The table below gives substitution energy, change in volume per atom and density of states near the Fermi level for 13 cadmium-doped crystals, calculated with PBEsol using VASP 6.6.1.

| crystal | crystal structure | defect | substitution energy (eV) | change in volume (%) | DOS within 0.4 eV of the Fermi level (states/eV per atom) |
|---|---|---|---|---|---|
| Al4Ag3 | I4/mmm | Cd-doped, cell of 35 atoms | 0.3 | 0.8 | 0.31 |
| LiMg7 | P-6m2 | Cd-doped, +0.5% biaxial strain in the (0001) plane, cell of 24 atoms | -0.3 | -0.5 | 0.38 |
| Li | hcp | Cd-doped, cell of 48 atoms | -0.7 | -1.4 | 0.46 |
| Al2CuRu | P4/mmm | Cd-doped, cell of 32 atoms | 1.7 | 1.5 | 0.39 |
| TiNbAlC | P-6m2 | Cd-doped, cell of 32 atoms | 1.0 | 1.1 | 0.35 |
| Al5CoW2 | P4/mmm | Cd-doped, cell of 32 atoms | 1.3 | 1.2 | 0.51 |
| Mg2WB6 | P6/mmm | Cd-doped, cell of 36 atoms | 2.2 | 1.5 | 0.23 |
| AlGa3PN3 | P3m1 | Cd-doped, cell of 32 atoms | 1.1 | 1.5 | 0.07 |
| LiInO | P4/mmm | Cd-doped, −1.5% biaxial strain in the (001) plane, cell of 24 atoms | 0.5 | 0.2 | 0.20 |
| Ag3Sb | Pmm2 | Cd-doped, cell of 32 atoms | 0.0 | 0.8 | 0.27 |
| Al5Ag | C2/m | Cd-doped, cell of 36 atoms | 0.6 | 0.9 | 0.37 |
| NbZn3 | Cu3Au type | Cd-doped, cell of 32 atoms | 0.7 | 1.4 | 0.36 |
| Ta2AlC | P6_3/mmc | Cd-doped, cell of 32 atoms | 1.0 | 0.9 | 0.33 |

In this table the density of states near the Fermi level and the change in volume per atom show no clear relation.